The table lists the outward shift of the neighbours, density of states near the Fermi level and maximum shift of a host atom of 9 copper vacancies, calculated with PBEsol in VASP 6.6.1.

| crystal | crystal structure | defect | mean outward shift of neighbours (Å) | DOS within 0.4 eV of the Fermi level (states/eV per atom) | max. shift of a host atom (Å) |
|---|---|---|---|---|---|
| Al4CuRu | R-3m | Cu vacancy, cell of 23 atoms | −0.005 | 0.39 | 0.0 |
| ZrCu5 | F-43m | Cu vacancy (16-fold site), cell of 23 atoms | 0.004 | 0.50 | 0.0 |
| SrCuSb | P6_3/mmc | Cu vacancy, cell of 23 atoms | −0.022 | 0.15 | 0.0 |
| Mg3CdCu8 | P-4m2 | Cu vacancy (site 1 of 2), cell of 23 atoms | −0.034 | 0.37 | 0.0 |
| Cu3Au | Cu3Au type | Cu vacancy, cell of 31 atoms | −0.021 | 0.29 | 0.1 |
| ZnNiCu2 | P4/mmm | Cu vacancy, −1.6% biaxial strain in the (001) plane, cell of 31 atoms | −0.032 | 0.31 | 0.1 |
| CuTe | – | Cu vacancy, sheet, cell of 31 atoms | −0.082 | 0.35 | 0.1 |
| Na2TiCuS4 | P-6m2 | Cu vacancy, cell of 31 atoms | 0.163 | 0.61 | 0.2 |
| CuO | P4_2/mmc | Cu vacancy, cell of 31 atoms | 0.184 | 0.53 | 0.2 |

A larger outward shift of the neighbours usually goes with a higher density of states near the Fermi level in this set. Compare the Cu vacancy in SrCuSb and the Cu vacancy in CuTe. The outward shift of the neighbours of the Cu vacancy in SrCuSb is larger, −0.022 Å against −0.082 Å, yet its density of states near the Fermi level of 0.15 states/eV per atom is lower than the 0.35 states/eV per atom of the Cu vacancy in CuTe.